We calculated electron affinity, surface energy relative to the bulk and H2 and minimum direct gap for 9 films that contain germanium. All values come from PBEsol calculations carried out in VASP 6.6.1.

\begin{tabular}{lrrrrr}
\hline
crystal & crystal structure & film & electron affinity (eV) & surface energy against bulk and H2 (J/m²) & minimum direct gap (eV) \\
\hline
Ge3Sn(10-10) & P-3m1 & 10.8 Å, H-capped & 4.023 & 0.3 & 0.25 \\
GeSn(100) & Pmma & 8.6 Å, H-capped & 3.825 & 0.3 & 0.77 \\
Si3Ge(010) & Imm2 & 6.4 Å, H-capped & 3.616 & 0.2 & 1.00 \\
Si2Ge3Sn(11-20) & P3m1 & 8.1 Å, H-capped & 3.419 & 0.2 & 1.09 \\
SiGeSn(11-20) & P3m1 & 8.3 Å, H-capped & 3.544 & 0.3 & 1.11 \\
SiGe4(100) & C2/m & 5.7 Å, H-capped & 3.394 & 0.4 & 1.62 \\
SiGe2Sn(010) & Fmm2 & 4.9 Å, H-capped & 3.669 & 0.4 & 1.74 \\
SiGe5(100) & Imm2 & 4.0 Å, H-capped & 3.013 & 0.3 & 2.03 \\
SiGe(11-20) & wurtzite & 5.9 Å, H-capped & 2.981 & 0.2 & 2.47 \\
\hline
\end{tabular}

There is a general tendency for a larger minimum direct gap to go with a smaller electron affinity. A departure from this pattern is seen for SiGe2Sn(010) and Si2Ge3Sn(11-20). Their minimum direct gaps are 1.74 eV and 1.09 eV, so SiGe2Sn(010) has the larger minimum direct gap, but the electron affinities are 3.669 eV and 3.419 eV, so the electron affinity of SiGe2Sn(010) is larger.